### Crystals of space group Pm that contain selenium, calculated band gaps

The table lists the band gaps of 8 crystals of space group Pm that contain selenium, calculated with SCAN in VASP. The crystal structures were relaxed beforehand with PBE, a different method from the one used for these values. Unlike the other columns, the mean atomic mass is obtained directly from the formula and not from the calculations.

```
crystal,band gap (eV),mean atomic mass (u)
Cd2SeSO8,2.679,38.65
Li2Al2SeS3,2.096,30.37
Li2Al2Se3S,1.524,42.10
Cd2SeS,1.070,83.96
BeCd2HgSe4,0.738,93.79
ZrHfTi2Se8,0.603,83.10
Ge2TeSe,0.210,87.96
TaVSe5,0.000,89.54
```

The band gap ranges from 0.000 eV for TaVSe5 to 2.679 eV for Cd2SeSO8. Where the band gap is larger, the mean atomic mass is mostly lower. Contrary to this tendency, the mean atomic mass of BeCd2HgSe4 (93.79 u) is higher than that of Ge2TeSe (87.96 u), even though the band gap of BeCd2HgSe4 (0.738 eV) is larger than that of Ge2TeSe (0.210 eV). Averaged over the 4 crystals that contain sulfur, the band gap is 1.842 eV. Over the other crystals it is 0.388 eV.